## Calculated mean nearest-neighbour distance and density for crystals of four elements

The table lists the mean nearest-neighbour distance and density of 16 crystals of four elements, calculated with PBE+D3(BJ) in VASP 6.6.1.

| crystal | mean nearest-neighbour distance (Å) | density (g/cm³) |
|---|---|---|
| Al2Ga2BiAs3 (Pm) | 2.494 | 5.2 |
| GaInSbAs (R3m) | 2.618 | 5.5 |
| ScNbP2Cl2 (P-6m2) | 2.599 | 4.0 |
| GaTlTeS (R3m) | 2.604 | 6.4 |
| TaWTeSe3 (P3m1) | 2.599 | 9.3 |
| ZrHf2TeS5 (P3m1) | 2.578 | 6.0 |
| HfTiSe2S2 (Cm) | 2.490 | 5.9 |
| In2Sb2Te5Se (Pm) | 2.919 | 6.6 |
| AlAuBrN (R3m) | 2.127 | 6.6 |
| Y2AlPd3I2 (I-4m2) | 2.826 | 6.4 |
| TiSn2SeS5 (P3m1) | 2.539 | 4.5 |
| AlIn2SbAs2 (Imm2) | 2.603 | 5.1 |
| WSnSeS3 (Pm) | 2.464 | 6.3 |
| HfPtSe2S2 (P-3m1) | 2.527 | 8.0 |
| Al2B4As3N3 (P3m1) | 1.926 | 2.9 |
| WMoN2Cl2 (P-6m2) | 2.282 | 7.7 |

Sorting the rows by density leaves the mean nearest-neighbour distance without any recognisable pattern. Of all entries, In2Sb2Te5Se has the largest mean nearest-neighbour distance (2.919 Å) and Al2B4As3N3 the smallest mean nearest-neighbour distance (1.926 Å).